Here are gap between filled and empty levels, outward shift of the neighbours and maximum shift of a host atom for 18 point defects in crystals that contain tellurium. The calculations used r2SCAN and were carried out in VASP.

| crystal | crystal structure | defect | gap between filled and empty levels (eV) | mean outward shift of neighbours (Å) | max. shift of a host atom (Å) |
|---|---|---|---|---|---|
| Pb4TeSe2S | C2/m | Te-on-S antisite, cell of 32 atoms | 0.772 | 0.15 | 0.17 |
| Zn4TeSe3 | P-43m | Te-on-Se antisite, cell of 32 atoms | 1.593 | 0.14 | 0.14 |
| Zn4Te3Se | Amm2 | Te-on-Se antisite, cell of 32 atoms | 1.409 | 0.13 | 0.15 |
| PtTe2 | Pa-3 | Pt vacancy, cell of 23 atoms | 0.000 | 0.01 | 0.09 |
| MgHgTeSe | R3m | Mg vacancy, cell of 27 atoms | 0.000 | -0.02 | 0.35 |
| Al8Te4SeS3 | – | Se-on-Te antisite (site 1 of 2), sheet, cell of 32 atoms | 1.722 | -0.06 | 0.09 |
| LiMn2InTe4 | I-42m | Mn vacancy, cell of 31 atoms | 0.000 | -0.06 | 0.12 |
| Cd6TeSe3S2 | Pm | S-on-Se antisite (site 3 of 3), cell of 24 atoms | 0.778 | -0.08 | 0.10 |
| Cd2TeSe | R3m | Cd vacancy (next to 3 Se and 1 Te), cell of 27 atoms | 0.000 | -0.11 | 0.30 |
| SbTeCl | – | Sb vacancy, sheet, cell of 35 atoms | 0.275 | -0.12 | 0.93 |
| Mg2ZnCd2Te5 | Cm | Zn-on-Cd antisite (site 1 of 2), cell of 30 atoms | 1.871 | -0.15 | 0.16 |
| MgCd4Te2Se3 | Cm | Se vacancy (next to 4 Cd), cell of 29 atoms | 1.694 | -0.18 | 0.87 |
| ZnCd4Te5 | R3m | Cd vacancy (site 4 of 4), cell of 29 atoms | 0.000 | -0.23 | 0.26 |
| Ga4TeSeS2 | – | Ga-on-Te antisite, sheet, cell of 32 atoms | 0.000 | -0.29 | 0.52 |
| As2Te3 | – | Te vacancy (site 2 of 2), sheet, cell of 29 atoms | 1.255 | -0.35 | 1.20 |
| Ga7Te10 | R32 | Te vacancy (site 1 of 5), cell of 33 atoms | 0.499 | -0.38 | 0.40 |
| ZnHgTeS | P3m1 | Te vacancy, cell of 35 atoms | 0.643 | -0.42 | 2.75 |
| CdHg3Te4 | R3m | Te vacancy (site 3 of 4), cell of 31 atoms | 0.543 | -0.54 | 1.23 |

Where the maximum shift of a host atom is larger, the outward shift of the neighbours is usually smaller. The Te-on-S antisite in Pb4TeSe2S and the Se-on-Te antisite in Al8Te4SeS3 are one exception to this. The maximum shift of a host atom of the Te-on-S antisite in Pb4TeSe2S is larger (0.17 Å against 0.09 Å). Its outward shift of the neighbours is larger (0.15 Å against -0.06 Å). The mean maximum shift of a host atom is 1.44 Å for the 3 crystals that contain mercury. For the remaining crystals it is 0.37 Å.